For 9 crystals with the spinel structure we ran PBE calculations in VASP. The table shows the resulting band gap, formation energy and lattice parameter a.

```
crystal,band gap (eV),formation energy (eV/atom),a (Å)
LiMn2Te4,0.000,-0.3491,11.45
NiRh2S4,0.000,-0.4693,9.72
Cr2CuSe4,0.000,-0.4840,10.41
ZnIn2S4,1.114,-0.6092,10.74
GeNi2O4,0.805,-1.1073,8.32
GeFe2O4,0.000,-1.2664,8.45
La2CdS4,1.143,-1.6581,11.78
CaY2Se4,2.165,-1.8987,12.03
Sc2CdO4,2.742,-2.8455,9.09
```

If you compare pairs of crystals, the one with the higher formation energy mostly has the smaller band gap. Compare ZnIn2S4 with GeFe2O4: ZnIn2S4 has a higher formation energy (−0.6092 eV/atom versus −1.2664 eV/atom), and still its band gap of 1.114 eV is larger than the 0.000 eV of GeFe2O4. Compared with measurements, band gaps from PBE are usually too small.